For 10 crystals of space group Cmmm the mean nearest-neighbour distance, density, formation energy and density of states near the Fermi level were computed with r2SCAN, using GPAW, and the results are listed below.

```
crystal   mean nearest-neighbour distance (Å)  density (g/cm³)  formation energy (eV/atom)  DOS within 0.2 eV of the Fermi level (states/eV per atom)
Ti4CN3                                  2.121              5.3                      -1.726                                                      0.357
GaFe5                                   2.500              7.9                      -0.068                                                      0.518
V3Ga                                    2.583              6.7                      -0.127                                                      0.928
ZrSnSe4                                 2.651              5.4                      -0.835                                                      0.145
In3Ni2Ag                                2.656              8.4                      -0.141                                                      0.493
AgW                                     2.677             14.7                       0.717                                                      0.647
NbAl6W                                  2.693              5.9                      -0.311                                                      0.352
TaW4Mo3                                 2.734             15.5                      -0.033                                                      0.418
WMo                                     2.738             14.7                      -0.001                                                      0.487
NbW3                                    2.739             16.3                      -0.046                                                      0.370
```

Crystals with a higher formation energy tend to have a higher density as well, though this is a tendency rather than a strict rule. The trend does not hold everywhere. AgW has a higher formation energy than NbW3 (0.717 eV/atom vs. -0.046 eV/atom), and still its density (14.7 g/cm³) is lower than that of NbW3 (16.3 g/cm³).